### Calculated distance to the site's neighbours, change in volume per atom and maximum gap near the Fermi level for calcium-doped crystals that contain oxygen

This table lists the distance to the site's neighbours, change in volume per atom and maximum gap near the Fermi level of 10 calcium-doped crystals that contain oxygen. We calculate all values with PBEsol in VASP 6.6.1.

| crystal | crystal structure | defect | mean distance to neighbours (Å) | change in volume (%) | max. gap near the Fermi level (eV) |
|---|---|---|---|---|---|
| MgO | rock salt | Ca-doped, cell of 54 atoms | 2.220 | 1.868 | 4.55 |
| LuYO3 | P3m1 | Ca-doped, cell of 30 atoms | 2.264 | 1.210 | 4.40 |
| La2YAlO6 | R-3 | Ca-doped, cell of 40 atoms | 2.251 | 0.081 | 4.35 |
| YH3O3 | P6_3 | Ca-doped, cell of 28 atoms | 2.496 | 0.649 | 4.14 |
| YTaO4 | C2/c | Ca-doped, cell of 24 atoms | 2.407 | 0.790 | 4.02 |
| RbYO2 | R-3m | Ca-doped, cell of 28 atoms | 2.393 | 0.441 | 3.66 |
| YNbO4 | P2/c | Ca-doped, cell of 24 atoms | 2.410 | 0.904 | 3.51 |
| NaLaTi2O6 | I-42m | Ca-doped, cell of 40 atoms | 2.685 | 0.316 | 2.20 |
| ScIn3O6 | R3 | Ca-doped, cell of 40 atoms | 2.298 | 1.551 | 2.03 |
| BaTiO3 | P4mm | Ca-doped, cell of 40 atoms | 2.792 | -0.929 | 1.87 |

Ca-doped BaTiO3 shows the smallest maximum gap near the Fermi level (1.87 eV), while Ca-doped MgO shows the largest (4.55 eV). In most cases, a crystal whose maximum gap near the Fermi level is larger has a smaller distance to the site's neighbours. Ca-doped YH3O3 and Ca-doped ScIn3O6 run against this tendency: Ca-doped YH3O3 has the larger maximum gap near the Fermi level (4.14 eV against 2.03 eV), yet its distance to the site's neighbours is larger (2.496 Å against 2.298 Å). The 6 crystals that contain yttrium have a mean maximum gap near the Fermi level of 4.01 eV. The others average 2.66 eV.